Take 8 crystals that contain fluorine. Their band gaps, as listed below, were obtained from PBE0@PBE calculations in GPAW. Before these calculations, the crystal structures had been relaxed. The method for that was PBE. The mean atomic mass is the exception among the columns. It follows from the formula alone.

| crystal | structure | band gap (eV) | mean atomic mass (u) |
|---|---|---|---|
| NaInF4 | R-3m | 6.846 | 36 |
| LuSbN2F2 | P-4m2 | 2.233 | 60 |
| CaBPF10 | P-62m | 10.570 | 21 |
| LiZnF3 | Cmcm | 7.620 | 26 |
| BaCaCl2F2 | Imma | 7.662 | 48 |
| CaMgF4 | Cmc2_1 | 9.619 | 23 |
| CsLaNF | R3m | 3.252 | 76 |
| Ca2PbF6 | P-3m1 | 6.885 | 45 |

Put the mean atomic mass next to the band gap. Where the mean atomic mass is higher, the band gap is mostly smaller. Compare BaCaCl2F2 with NaInF4. The mean atomic mass is 48 u for BaCaCl2F2 and 36 u for NaInF4. The band gap is 7.662 eV for BaCaCl2F2 and 6.846 eV for NaInF4. So here the trend breaks, since the band gap of BaCaCl2F2 is larger.

We should keep in mind that not all of these crystals may be makeable. Calculations of this kind cannot show that. Some exist only on paper.